Calculated band gaps of crystals of two elements

The following table gives the band gaps of 11 crystals of two elements, as calculated in VASP 6.6.1 with mBJ. All calculations used structures that had been relaxed beforehand with PBE. Unlike the other columns, the mean atomic mass comes from the formula alone, not from the calculations.

\begin{tabular}{lrrr}
\hline
crystal & structure & mean atomic mass (u) & band gap (eV) \\
\hline
PbSe & rock salt & 143.1 & 1.02 \\
InTe & I4/mcm & 121.2 & 0.23 \\
HgS & wurtzite & 116.3 & 0.67 \\
GeTe & R3m & 100.1 & 0.69 \\
CdSe & wurtzite & 95.7 & 1.92 \\
GaAs & R-3m & 72.3 & 0.83 \\
HfO2 & I4\_1/amd & 70.2 & 6.06 \\
FeF2 & rutile & 31.3 & 3.23 \\
Si3C & P3 & 24.1 & 1.01 \\
MgO & rock salt & 20.2 & 6.48 \\
NaO & P-62m & 19.5 & 5.22 \\
\hline
\end{tabular}

The mean atomic mass and the band gap mostly move in opposite directions. A crystal with a higher mean atomic mass usually has a smaller band gap. Compare PbSe and GeTe: the mean atomic mass is higher for PbSe (143.1 u as opposed to 100.1 u), yet the band gap of PbSe is larger, at 1.02 eV against 0.69 eV. The band gap ranges from 0.23 eV for InTe to 6.48 eV for MgO.